Crystals that contain titanium: Drude plasma energy and electron mean free path at 300 K

We ran PBEsol calculations in the unnamed code for 10 crystals that contain titanium, and the table gives their Drude plasma energy and electron mean free path at 300 K.

```
crystal            Drude plasma energy (eV)  electron mean free path at 300 K (nm)
Zr2TiC3 (P-3m1)                        3.29                                     19
Ti2AlRu3 (P4/mmm)                      4.97                                     15
Ti2C (CdI2 type)                       3.37                                      7
TiIn (Pmma)                            3.42                                      4
TiTaCu2 (Pmmm)                         6.17                                      4
ZrTiN2 (P4/mmm)                        7.84                                      3
TiMo (P2_1/m)                          5.32                                      3
TiTa2W (Heusler)                       7.84                                      3
TiAg (P-3m1)                           2.97                                      2
ZrTi (P-3m1)                           3.26                                      2
```

In this table, the electron mean free path at 300 K and the Drude plasma energy are not related in any clear way.